**Computed density and volume per atom for crystals of two elements**

The values in the table below are the density and volume per atom of 18 crystals of two elements, calculated with PBE using the unnamed code. The mean atomic mass is listed only for reference, since it follows from the formula rather than from the calculations.

```
crystal     structure  mean atomic mass (u)  density (g/cm³)  volume per atom (Å³)
ZnS3       Cu3Au type                  40.4             4.02                 16.67
W2B5           P6/mmm                  60.2             8.76                 11.42
RbBr           P2_1/m                  82.7             3.15                 43.59
MoH3           P6_322                  24.7             6.00                  6.85
ZnS             I-4m2                  48.7             4.09                 19.79
KTi2         fluorite                  44.9             2.76                 27.05
Si3As2           Pmmm                  46.8             2.41                 32.27
Bi4Se3          Pm-3m                 153.3             7.77                 32.76
Ta2Al5           C2/m                  71.0             7.25                 16.26
CsAs2        fluorite                  94.3             4.16                 37.60
Si2P3          I4/mmm                  29.8             2.11                 23.51
TiAs3      Cu3Au type                  68.2             6.23                 18.16
Ga2Cl    antifluorite                  58.3             3.27                 29.56
Zn4C           P4/mmm                  54.7             6.05                 15.02
LiS2         fluorite                  23.7             2.41                 16.32
Si2O           I4/mmm                  24.1             2.52                 15.82
W3O        Cu3Au type                 141.9            16.04                 14.69
KGa2             Immm                  59.5             3.76                 26.25
```

The mean atomic mass and the density broadly go together here, so that a higher mean atomic mass usually comes with a higher density. RbBr and MoH3 go against the trend. With a mean atomic mass of 82.7 u, RbBr lies above MoH3 at 24.7 u, while its density is lower, at 3.15 g/cm³ against 6.00 g/cm³. RbBr has the heavier atoms, yet it is less dense than MoH3. This follows from its larger volume per atom, 43.59 Å³ against 6.85 Å³, since density is simply mean atomic mass over volume per atom. I also found CsAs2 and W2B5 running the other way. The mean atomic mass of CsAs2 is higher than that of W2B5, 94.3 u versus 60.2 u, and yet the density of CsAs2 is lower, at 4.16 g/cm³ versus 8.76 g/cm³. The lower density of CsAs2 compared with W2B5, despite its heavier atoms, comes down to volume. Each atom takes up 37.60 Å³, against 11.42 Å³ for W2B5, and since density is mean atomic mass over volume per atom, that is the whole explanation. The highest density belongs to W3O and the lowest density belongs to Si2P3, with values of 16.04 g/cm³ and 2.11 g/cm³. Among the crystals that contain silicon, of which there are 3, the mean density comes to 2.35 g/cm³. The other crystals have a mean of 5.71 g/cm³.